Germanium-doped crystals that contain silicon compared by gap between filled and empty levels and substitution energy

The table lists the gap between filled and empty levels and substitution energy of 7 germanium-doped crystals that contain silicon, calculated with PBEsol in Quantum ESPRESSO.

```
crystal	crystal structure	defect	gap between filled and empty levels (eV)	substitution energy (eV)
AlCuSi2O6	C2/c	Ge-doped, cell of 40 atoms	0.549	5.57
ZrHfSi2O8	I-4m2	Ge-doped, cell of 36 atoms	4.754	3.84
Zn2SiSnO6	P2_1/c	Ge-doped, cell of 40 atoms	1.986	2.96
Mg2SiSnN4	C2	Ge-doped, cell of 32 atoms	2.084	2.32
CoSi	P2_13	Ge-doped, cell of 32 atoms	0.000	1.03
Cu2HgSiSe4	I-4	Ge-doped, cell of 32 atoms	0.000	0.34
ZrBeSi	P6_3/mmc	Ge-doped, cell of 24 atoms	0.000	0.23
```

Of all entries, Ge-doped AlCuSi2O6 has the highest substitution energy, at 5.57 eV, and Ge-doped ZrBeSi the lowest, at 0.23 eV. On the whole, entries whose substitution energy is higher also show a larger gap between filled and empty levels. Compare Ge-doped AlCuSi2O6 and Ge-doped Mg2SiSnN4: Ge-doped AlCuSi2O6 has the higher substitution energy, 5.57 eV against 2.32 eV, yet its gap between filled and empty levels of 0.549 eV is smaller than the 2.084 eV found for Ge-doped Mg2SiSnN4.

Each defect is neutral, with its energy given for atoms exchanged with the pure elements.